Table of maximum atomic spin moment and defect formation energy for point defects in crystals that contain oxygen

For 11 point defects in crystals that contain oxygen, the table gives the maximum atomic spin moment and defect formation energy as calculated with r2SCAN+rVV10 in the unnamed code.

```
crystal     crystal structure                                      defect  max. spin moment of an atom (μB)  defect formation energy (eV)
MnNiHO3                Cmc2_1                Ni vacancy, cell of 23 atoms                               3.3                          2.57
SrTiO3       cubic perovskite            O interstitial, cell of 41 atoms                               1.2                          3.91
Ba3Nb2ZnO9              P-3m1                Nb vacancy, cell of 29 atoms                               0.9                         16.97
ZrO2                 P4_2/nmc                Zr vacancy, cell of 23 atoms                               0.8                          5.74
LiBiO3                    R-3                Bi vacancy, cell of 39 atoms                               0.8                         10.04
ZrHfO4                 I4_1/a                Hf vacancy, cell of 23 atoms                               0.7                         17.35
La3YO6                   P3m1  La vacancy (site 1 of 3), cell of 39 atoms                               0.7                         13.51
CaCl2O4                     –         Cl vacancy, sheet, cell of 27 atoms                               0.3                          0.99
MgZn3Cd2O6                 Cm  Cd vacancy (site 2 of 2), cell of 35 atoms                               0.3                          5.29
Mg6NiO8                 Fm-3m                Mg vacancy, cell of 29 atoms                               0.3                          9.32
Zn2SiO4                 I-42d                Zn vacancy, cell of 27 atoms                               0.2                          7.26
```

Sorting by the maximum atomic spin moment does not give any clear pattern in the defect formation energy.

The defects are neutral, and their energies refer to atoms exchanged with the pure elements.